**Maximum gap near the Fermi level, distance to the site's neighbours and change in volume per atom of point defects in crystals that contain bromine**

The table gives calculated maximum gap near the Fermi level, distance to the site's neighbours and change in volume per atom for 10 point defects in crystals that contain bromine. The calculations were done in VASP at the PBE+D3(BJ) level.

| crystal | crystal structure | defect | max. gap near the Fermi level (eV) | mean distance to neighbours (Å) | change in volume (%) |
|---|---|---|---|---|---|
| AuBr | P4_2/ncm | 25% Cd, +1.2% biaxial strain in the (001) plane | 0.3 | 3.01 | 6.20 |
| TiBr4 | C2/c | 12.5% S | 0.5 | 2.19 | -2.21 |
| HgIBr | P-4m2 | 25% Te | 0.5 | 2.72 | -0.22 |
| NiBr2 | R-3m | 14.3% In | 0.8 | 2.69 | 3.40 |
| Sb4S4I3Br | Pm | As-doped, cell of 24 atoms | 0.9 | 2.74 | 0.73 |
| CdHgBr4 | P-4m2 | Al-doped, +2% biaxial strain in the (001) plane, cell of 24 atoms | 1.4 | 2.35 | -2.43 |
| BiSBr | Pnma | Cd-doped, cell of 24 atoms | 1.6 | 2.76 | -0.69 |
| MgBr2 | CdI2 type | 25% In, −0.5% biaxial strain in the (0001) plane | 1.9 | 2.84 | 2.33 |
| SbBr3 | R-3 | Pb-doped, cell of 32 atoms | 2.3 | 3.02 | 0.13 |
| BeBr2 | Ibam | Ag-doped, cell of 30 atoms | 4.1 | 2.61 | 3.52 |

For these crystals, the maximum gap near the Fermi level does not follow the distance to the site's neighbours in any obvious way. AuBr with 25% Cd (3.01 Å) and Pb-doped SbBr3 (3.02 Å) hardly differ in distance to the site's neighbours. Their maximum gaps near the Fermi level, however, are 0.3 eV and 2.3 eV.